Computed density and minimum optical phonon frequency of crystals of two elements

The table lists 12 crystals of two elements. For each one it gives the density and minimum optical phonon frequency. All values were calculated with SevenNet-0 in SevenNet.

| crystal | density (g/cm³) | min. optical phonon at Γ (cm⁻¹) |
|---|---|---|
| Zr3Hg (Pm-3n) | 8.90 | 51.18 |
| Nb2W3 (I4/mmm) | 14.46 | 42.39 |
| RhRu11 (Pmm2) | 11.96 | -107.16 |
| WO3 (ReO3 type) | 6.69 | -71.16 |
| PtSb2 (Pa-3) | 10.31 | 41.57 |
| CoMo2 (I4/mcm) | 9.77 | 89.19 |
| BaGe2 (CdI2 type) | 5.42 | 60.50 |
| Rh2W (Cmcm) | 14.76 | 55.66 |
| In4Au (Ccce) | 8.52 | 15.28 |
| Mo6C5 (C2/m) | 8.46 | -29.95 |
| Si5Sn3 (R3m) | 4.04 | 39.65 |
| MnCu3 (Cmmm) | 8.22 | 67.48 |

The density ranges from 4.04 g/cm³ for Si5Sn3 up to 14.76 g/cm³ for Rh2W. Knowing the density of a crystal in this table tells you little about its minimum optical phonon frequency. On average, the density is 11.97 g/cm³ for the 3 crystals that contain tungsten, and 8.40 g/cm³ for the others.

Not every frequency in the table is a real one. The negative entries are imaginary frequencies. They signal that the structure is not stable in this arrangement.